# Crystals of space group R3m and their calculated elastic constant C33, density and transverse speed of sound

Listed below are the elastic constant C33, density and transverse speed of sound of 14 crystals of space group R3m. The values were calculated with Quantum ESPRESSO at the PBEsol level.

| crystal | C33 (GPa) | density (g/cm³) | transverse speed of sound (km/s) |
|---|---|---|---|
| Al4PN3 | 347 | 3.03 | 4.752 |
| ZnBeS2 | 180 | 3.45 | 3.611 |
| Al5As4P | 145 | 3.45 | 3.441 |
| Al7As6P | 144 | 3.52 | 3.391 |
| MgZnSe2 | 97 | 4.26 | 2.156 |
| BaCO3 | 39 | 4.44 | 2.321 |
| MgCdSe2 | 77 | 4.50 | 1.826 |
| GeS | 59 | 4.50 | 2.934 |
| AlInAs2 | 121 | 4.76 | 2.597 |
| MgCdTe2 | 61 | 4.81 | 1.627 |
| ZnBeTeSe | 127 | 5.26 | 2.558 |
| MgHgSe2 | 72 | 5.78 | 1.564 |
| Y2ScGaN4 | 361 | 5.90 | 3.695 |
| HgCdSe2 | 80 | 6.84 | 1.464 |

A higher transverse speed of sound is generally accompanied by a higher elastic constant C33, although the trend is not strict. One counterexample is found in BaCO3, whose transverse speed of sound is higher than that of HgCdSe2 (2.321 km/s against 1.464 km/s) while its elastic constant C33 is lower (39 GPa against 80 GPa). GeS and MgZnSe2 do not follow the tendency either. With 2.934 km/s against 2.156 km/s, the transverse speed of sound of GeS is higher, but its elastic constant C33 is lower (59 GPa against 97 GPa). The 3 crystals that contain phosphorus show a mean transverse speed of sound of 3.861 km/s, compared with 2.396 km/s for the remaining ones.